**Table of ionisation energy, minimum direct gap and electron affinity: films with (010) faces that contain phosphorus**

This table holds ionisation energy, minimum direct gap and electron affinity of 12 films with (010) faces that contain phosphorus, all worked out by calculation in GPAW with LDA. Before these calculations, each structure was relaxed using PBEsol.

| crystal | crystal structure | film | ionisation energy (eV) | minimum direct gap (eV) | electron affinity (eV) |
|---|---|---|---|---|---|
| Ga3InSb2AsP(010) | Cm | 8.4 Å | 4.93 | 1.17 | 4.032 |
| AlIn4As2P3(010) | Cm | 8.3 Å | 5.33 | 1.22 | 4.111 |
| Ga2AsP(010) | Cm | 11.7 Å | 5.39 | 1.52 | 4.200 |
| Ga4InAs2P3(010) | Cm | 7.9 Å | 5.34 | 1.28 | 4.302 |
| AlIn2P3(010) | Cc | 12.2 Å | 5.49 | 1.48 | 4.328 |
| AlGa2As2P(010) | Imm2 | 17.8 Å | 5.24 | 1.40 | 4.400 |
| AlGaInP3(010) | Imm2 | 7.9 Å | 5.55 | 1.48 | 4.439 |
| Al3SbAsP(010) | Cm | 8.2 Å | 5.50 | 1.23 | 4.506 |
| Ga2InP3(010) | Imm2 | 11.8 Å | 5.39 | 1.41 | 4.560 |
| Al5As2P3(010) | Imm2 | 9.8 Å | 5.68 | 1.19 | 4.757 |
| Al2GaP3(010) | Imm2 | 5.8 Å | 5.63 | 0.63 | 5.130 |
| Ga3AsP2(010) | Cm | 5.8 Å | 5.50 | 0.56 | 5.199 |

The electron affinity and the ionisation energy broadly rise together in this table. Not every pair follows the tendency. AlGa2As2P(010) has a larger electron affinity than Ga2AsP(010) (4.400 eV and 4.200 eV), but its ionisation energy is lower (5.24 eV and 5.39 eV). Ga3AsP2(010) has the largest electron affinity in the table, at 5.199 eV, and Ga3InSb2AsP(010) the smallest, at 4.032 eV. Mean electron affinity: 4.295 eV for the 6 crystals that contain indium, 4.699 eV for the rest.